Using Quantum ESPRESSO 7.5 with PBE, the volume per atom and minimum direct gap were calculated for 13 crystals that contain oxygen, and the results are collected below.

```
crystal       structure  volume per atom (Å³)  minimum direct gap (eV)
LiAlIr4O8         F-43m                  11.3                    0.957
BaSrLi8B4O12       Cmmm                  11.4                    4.104
NaLaHf2O6         I-42m                  13.6                    4.156
TiZn2SnO6          C2/m                  12.6                    2.201
Na2BiSbO4            C2                  16.1                    1.217
Mg2SnO4            Pbam                  11.5                    2.748
TiRuO3               Cc                  10.4                    0.868
ZrTi2Pb3O9         Pmm2                  14.4                    2.409
HfCd2PbO6          I4/m                  13.7                    0.859
NaCuO            I4/mmm                  15.7                    1.397
TiGeO4          P-42_1m                  10.2                    1.488
ZrHfPb2O6        P4/mmm                  14.6                    2.365
Sc3Ga3WO12           R3                  11.2                    3.418
```

No clear relation between minimum direct gap and volume per atom is evident in this table. Although their minimum direct gap is almost equal, at 0.868 eV for TiRuO3 and 0.859 eV for HfCd2PbO6, the two differ markedly in volume per atom: 10.4 Å³ against 13.7 Å³.